Here 6 single layers that contain bromine are set side by side by their ionisation energy, band gap and electron affinity. Every value was computed with LDA using Quantum ESPRESSO. Before these calculations, the crystal structures had been relaxed with a different method, r2SCAN.

<table>
<tr><th>crystal</th><th>ionisation energy (eV)</th><th>band gap (eV)</th><th>electron affinity (eV)</th></tr>
<tr><td>Zn3NiBr8</td><td>6.494</td><td>0.68</td><td>5.817</td></tr>
<tr><td>NbS2Br2</td><td>5.853</td><td>1.57</td><td>4.279</td></tr>
<tr><td>SbBrO</td><td>7.026</td><td>1.70</td><td>5.329</td></tr>
<tr><td>BiSbBr2O2</td><td>6.999</td><td>1.71</td><td>5.285</td></tr>
<tr><td>BiBrO</td><td>7.521</td><td>2.31</td><td>5.215</td></tr>
<tr><td>Zn3CdBr8</td><td>7.238</td><td>3.22</td><td>4.020</td></tr>
</table>

At one end of the range stands Zn3NiBr8, whose electron affinity of 5.817 eV is the largest here. At the other end is Zn3CdBr8, with 4.020 eV. Broadly speaking, a larger band gap goes hand in hand with a smaller electron affinity in this table. Not every crystal follows suit. Although BiSbBr2O2 exceeds NbS2Br2 in band gap, with 1.71 eV against 1.57 eV, its electron affinity of 5.285 eV is larger than that of NbS2Br2, which is 4.279 eV. Among the 3 entries that contain oxygen, the mean electron affinity is 5.276 eV, while for the others it is 4.705 eV.